Calculated change in volume per atom and distance to the site's neighbours of point defects in crystals that contain lead

The table below lists the change in volume per atom and distance to the site's neighbours of 7 point defects in crystals that contain lead, all calculated with r2SCAN in the unnamed plane-wave code.

```json
[
  {"crystal": "Si4Ge4PbC", "crystal structure": "Imm2", "defect": "25% Sb", "change in volume (%)": 11.33, "mean distance to neighbours (Å)": 2.554},
  {"crystal": "HfTiPb2O6", "crystal structure": "I4mm", "defect": "12.5% Bi", "change in volume (%)": 0.47, "mean distance to neighbours (Å)": 2.604},
  {"crystal": "PbO2", "crystal structure": "Pa-3", "defect": "Bi-doped, cell of 48 atoms", "change in volume (%)": 0.41, "mean distance to neighbours (Å)": 2.143},
  {"crystal": "SnPb4Te2Se3", "crystal structure": "Cm", "defect": "Bi-doped, cell of 30 atoms", "change in volume (%)": -0.26, "mean distance to neighbours (Å)": 3.212},
  {"crystal": "Rh3Pb2S2", "crystal structure": "R-3m", "defect": "Sb-doped, cell of 28 atoms", "change in volume (%)": -0.45, "mean distance to neighbours (Å)": 2.710},
  {"crystal": "PbS", "crystal structure": "rock salt", "defect": "3.7% Mg", "change in volume (%)": -1.17, "mean distance to neighbours (Å)": 2.741},
  {"crystal": "PbTe", "crystal structure": "rock salt", "defect": "Pt-doped, cell of 32 atoms", "change in volume (%)": -2.60, "mean distance to neighbours (Å)": 2.868}
]
```

A larger change in volume per atom tends to go with a smaller distance to the site's neighbours in this table. The comparison of Bi-doped SnPb4Te2Se3 with PbS with 3.7% Mg goes against the trend. With −0.26 % to −1.17 %, Bi-doped SnPb4Te2Se3 has the larger change in volume per atom, but with 3.212 Å to 2.741 Å, its distance to the site's neighbours is the larger of the two. Of all the crystals here, Si4Ge4PbC with 25% Sb has the largest change in volume per atom, at 11.33 %, and Pt-doped PbTe the smallest change in volume per atom, at −2.60 %.